Below are 8 crystals of space group Cmcm with their minimum optical phonon frequency, band gap, mean nearest-neighbour distance and density. All values come from PBE calculations run in Quantum ESPRESSO.

| crystal | min. optical phonon at Γ (cm⁻¹) | band gap (eV) | mean nearest-neighbour distance (Å) | density (g/cm³) |
|---|---|---|---|---|
| Na2AuP | 35.39 | 0.348 | 2.676 | 5.12 |
| Si | 57.73 | 0.510 | 2.353 | 2.12 |
| K2CuAs | 63.60 | 1.057 | 2.887 | 3.15 |
| CaBi2O4 | −101.27 | 1.134 | 2.365 | 7.77 |
| TlCl | 20.85 | 2.599 | 3.010 | 6.00 |
| AgBF4 | 22.64 | 3.130 | 1.606 | 3.68 |
| KTaO3 | −71.31 | 4.175 | 2.036 | 4.36 |
| NaBF4 | 43.27 | 7.762 | 1.573 | 2.36 |

The minimum optical phonon frequency is highest for K2CuAs and lowest for CaBi2O4, with values of 63.60 cm⁻¹ and −101.27 cm⁻¹. The minimum optical phonon frequency and the density tend to move in opposite directions: where the minimum optical phonon frequency is higher, the density is usually lower. Na2AuP and AgBF4 break the pattern. Na2AuP has the higher minimum optical phonon frequency, 35.39 cm⁻¹ to 22.64 cm⁻¹, but its density is higher, 5.12 g/cm³ to 3.68 g/cm³. Phonon frequencies below zero are imaginary frequencies written with a minus sign. Any such value means this form of the structure is unstable.